# Values of density and volume per atom for crystals of three elements

The following table covers 12 crystals of three elements. It shows their calculated density and volume per atom, obtained with r2SCAN in the unnamed plane-wave code. Keep in mind that the mean atomic mass is fixed by the formula. It is not an outcome of the calculations.

| crystal | structure | density (g/cm³) | mean atomic mass (u) | volume per atom (Å³) |
|---|---|---|---|---|
| GaBP2 | P3m1 | 3.7 | 36 | 15.79 |
| Zn5CoO6 | Cm | 5.6 | 40 | 11.81 |
| VMoN2 | P6_3/mmc | 7.8 | 44 | 9.33 |
| Rh2WO6 | P4_2/mnm | 8.3 | 54 | 10.78 |
| AlBiO3 | P6_3/mmc | 7.4 | 57 | 12.80 |
| Al4SbAs3 | P-43m | 3.9 | 57 | 24.44 |
| Sr3Ta2O8 | R-3m | 6.1 | 58 | 15.73 |
| PbTiO3 | I4/m | 6.8 | 61 | 14.71 |
| Ag4BrCl3 | Pm-3m | 5.8 | 77 | 22.08 |
| LiInTe2 | P3m1 | 5.2 | 94 | 29.96 |
| Sr2LiPt | R3m | 4.8 | 94 | 32.76 |
| VPdPt | Fmm2 | 13.7 | 117 | 14.25 |

Most crystals with a larger volume per atom have a lower density. This is a tendency, not a strict rule. Not every pair fits. Compare PbTiO3 (volume per atom 14.71 Å³, density 6.8 g/cm³) with Zn5CoO6 (volume per atom 11.81 Å³, density 5.6 g/cm³). The volume per atom is larger for PbTiO3, and yet the density is higher.

Compare PbTiO3 with Zn5CoO6. The atoms of PbTiO3 occupy more space, but they are heavier on average: 61 u against 40 u. Since density is the mean atomic mass over the volume per atom, PbTiO3 ends up denser. The same kind of exception appears for LiInTe2 and GaBP2. Although LiInTe2 has the larger volume per atom of the two (29.96 Å³ against 15.79 Å³), its density of 5.2 g/cm³ is higher than that of GaBP2, which is 3.7 g/cm³. The larger volume per atom of LiInTe2 would, on its own, lower its density. Its mean atomic mass, however, is 94 u, while that of GaBP2 is 36 u. Density is mass divided by volume, so the heavier atoms make LiInTe2 the denser of the two. Sr2LiPt has the largest volume per atom in the table, 32.76 Å³. At the other end, VMoN2 has the smallest volume per atom, 9.33 Å³.